Results: shear modulus, bulk modulus and volume per atom of crystals of four elements

Calculated values of shear modulus, bulk modulus and volume per atom are given for 16 crystals of four elements. All calculations were carried out in tblite 0.8.0 at the GFN1-xTB level.

```
crystal,shear modulus (GPa),bulk modulus (GPa),volume per atom (Å³)
In4BiAsP2 (R3m),15.9,53.13,30.21
AlIn4AsP4 (Imm2),23.3,66.32,25.54
AlGa3SbAs3 (Cm),26.4,57.95,24.57
In4AsP2N (R3m),15.8,60.62,24.43
AlGaIn3P5 (Cm),31.1,70.10,24.25
Al2In3AsP4 (Cm),27.6,65.68,24.03
Al5Ga3As4P4 (Cm),23.3,49.15,23.45
AlGa7As6P2 (Cm),28.5,58.80,23.33
Ga10SbAsP8 (Pm),35.5,66.18,23.23
Al3Ga3As4P2 (Pmn2_1),30.6,64.33,22.37
Al4Ga4As3P5 (Cm),34.7,64.96,22.10
Al3Ga2As2P3 (R3m),34.4,65.94,22.06
AlGa7As6N2 (R3),33.4,63.03,18.83
Co2Ni2Si3Ge (P1),51.3,124.51,12.88
Si4GePbN8 (R3m),143.9,191.71,9.99
Ti3VC2N2 (Cm),122.1,248.12,8.95
```

The smallest volume per atom was calculated for Ti3VC2N2, 8.95 Å³, whereas In4BiAsP2 reaches the largest volume per atom in the set, 30.21 Å³. When the crystals are compared in pairs, the one with the higher shear modulus usually has the smaller volume per atom. A counterexample is Ga10SbAsP8, whose shear modulus (35.5 GPa) is higher than that of AlGa7As6N2 (33.4 GPa) but whose volume per atom (23.23 Å³) is larger than the value for AlGa7As6N2 (18.83 Å³). The mean volume per atom is 23.68 Å³ among the 12 crystals that contain arsenic and 14.02 Å³ among those that do not.